# Calculated distance to the site's neighbours, change in volume per atom and maximum gap near the Fermi level for point defects in crystals that contain oxygen

This entry collects distance to the site's neighbours, change in volume per atom and maximum gap near the Fermi level for 8 point defects in crystals that contain oxygen. None of the values is measured: I calculated all of them in the unnamed plane-wave code with PBEsol.

\begin{tabular}{lrrrrr}
\hline
crystal & crystal structure & defect & mean distance to neighbours (Å) & change in volume (\%) & max. gap near the Fermi level (eV) \\
\hline
Sc2AlGaO6 & Cm & 12.5\% Mg & 1.955 & -0.38 & 2.9 \\
MgPbO3 & R3c & Ga-doped, cell of 40 atoms & 2.028 & 0.25 & 0.9 \\
Ta2O5 & Cmmm & 12.5\% Sn & 2.053 & 1.18 & 2.4 \\
Y2Si2O7 & C2/m & 25\% Sc & 2.131 & -3.25 & 4.8 \\
ScTaO4 & P2/c & Y-doped, cell of 24 atoms & 2.230 & 2.33 & 4.2 \\
Ba2ZrHfO6 & P4/mmm & 8.33\% F & 2.241 & 0.89 & 3.4 \\
TiO2 & I4\_1/amd & Br-doped, cell of 30 atoms & 2.461 & 4.02 & 2.1 \\
KNbO3 & Amm2 & Sr-doped, cell of 30 atoms & 2.775 & -1.05 & 1.7 \\
\hline
\end{tabular}

I find the largest change in volume per atom for Br-doped TiO2 and the smallest for Y2Si2O7 with 25% Sc, at 4.02 % and −3.25 % respectively. In this table the distance to the site's neighbours and the change in volume per atom show no clear relation.